## Band gap, lattice parameter c and formation energy of crystals with the wurtzite structure

We calculate the band gap, lattice parameter c and formation energy of 14 crystals with the wurtzite structure. We use TPSS and run the calculations in VASP. The table below shows the results.

```
crystal  band gap (eV)  c (Å)  formation energy (eV/atom)
BN                 5.2   4.22                      -1.192
BeO                7.5   4.40                      -2.821
AlN                4.1   5.00                      -1.492
VN                 0.0   5.53                      -0.762
HfN                0.0   5.61                      -1.298
InN                0.0   5.77                       0.092
TaN                0.0   6.16                      -0.720
ZnS                2.3   6.28                      -0.775
MoN                0.0   6.34                      -0.086
ZnSe               1.5   6.61                      -0.676
ZnTe               1.4   7.13                      -0.401
CdSe               0.8   7.13                      -0.602
AlSb               1.1   7.20                      -0.126
CdTe               0.9   7.64                      -0.407
```

BeO shows the lowest formation energy, -2.821 eV/atom. InN shows the highest, 0.092 eV/atom. Crystals with a higher formation energy mostly have a larger lattice parameter c as well. An exception is InN against CdSe: InN has the higher formation energy of the two (0.092 eV/atom against -0.602 eV/atom), yet its lattice parameter c of 5.77 Å is smaller than that of CdSe (7.13 Å). MoN and CdTe give one more counterexample. Here MoN has the higher formation energy: -0.086 eV/atom versus -0.407 eV/atom. But the lattice parameter c of MoN is 6.34 Å, and that value is smaller than the 7.64 Å of CdTe. Replace one element by the next one down its group: ZnS -0.775 eV/atom, ZnSe -0.676 eV/atom, ZnTe -0.401 eV/atom. The formation energy increases at each step.